**Volume per atom and density of crystals of space group Fd-3m**

This table lists the volume per atom and density of 9 crystals of space group Fd-3m. We calculate all values with LDA in VASP 6.6.1.

```
crystal  volume per atom (Å³)  density (g/cm³)
Ir                       15.0            21.24
CoRh                     11.9            11.29
Co                       10.5             9.33
PtTe2                    27.7             8.99
Nb                       18.2             8.47
Sn3N4                    12.9             7.55
Ge3N4                     9.8             6.66
TiTe2                    25.5             6.57
Si3N4                     8.2             4.07
```

PtTe2 has the largest volume per atom in the table, at 27.7 Å³, and Si3N4 has the smallest, at 8.2 Å³. Knowing the volume per atom of a crystal here tells little about its density. Density equals the mean atomic mass divided by the volume per atom. With mass in u and volume in Å³, multiplying by 1.6605 gives g/cm³. The 3 crystals that contain nitrogen have a mean volume per atom of 10.3 Å³. The others average 18.1 Å³. The volume per atom rises steadily as one element moves down its group: Si3N4 8.2 Å³, Ge3N4 9.8 Å³, Sn3N4 12.9 Å³.